For 7 crystals that contain gallium, the Drude plasma energy and volume per atom were calculated with r2SCAN using the unnamed plane-wave code, and the results are given below.

| crystal | structure | Drude plasma energy (eV) | volume per atom (Å³) |
|---|---|---|---|
| CaGa | Cmcm | 4.128 | 25.975 |
| Ga2CuIr | P4/mmm | 4.806 | 13.542 |
| BaGa3Pt | I4mm | 5.101 | 21.835 |
| ZrGa3 | I4/mmm | 5.268 | 17.187 |
| GaAlSb2 | C222 | 7.393 | 23.482 |
| GaInSb2 | C222 | 7.583 | 25.559 |
| GaInAg2 | P4/mmm | 9.184 | 18.794 |

The calculated volume per atom was largest for CaGa (25.975 Å³) and smallest for Ga2CuIr (13.542 Å³). Comparing volume per atom with Drude plasma energy for these crystals gave no clear tendency in either direction. A similar volume per atom did not mean a similar Drude plasma energy: CaGa and GaInSb2 had 25.975 Å³ and 25.559 Å³, yet 4.128 eV and 7.583 eV.